The mean nearest-neighbour distance and work function of 10 films with (001) faces were computed with WC. SIESTA was used for all runs, and the table shows the results.

| crystal | crystal structure | film | mean nearest-neighbour distance (Å) | work function (eV) |
|---|---|---|---|---|
| VO2(001) | P4_2/mnm | 7.0 Å | 1.82 | 4.5 |
| MoO2(001) | P4_2/mnm | 4.0 Å | 1.92 | 3.2 |
| Mg3Ni2O5(001) | – | 10 Å, Ni at the surface | 2.07 | 4.5 |
| PdSi(001) | Pnma | 15.4 Å | 2.44 | 4.6 |
| NiCu(001) | P4/nmm | 21.1 Å | 2.45 | 4.6 |
| W3Mo2Si10(001) | Fmmm | 11.3 Å | 2.55 | 4.2 |
| Cu3AuPt(001) | – | 13 Å, Au at the surface | 2.56 | 4.9 |
| SrSi2(001) | P4_332 | 8.1 Å | 2.64 | 3.4 |
| SnAs(001) | rock salt | 11.4 Å | 2.81 | 4.6 |
| ZrHfAg(001) | – | 12 Å, Hf at the surface | 2.95 | 3.4 |

Cu3AuPt(001) has the largest work function in the table, 4.9 eV. MoO2(001) has the smallest, 3.2 eV. In this table, the mean nearest-neighbour distance and the work function show no clear relation.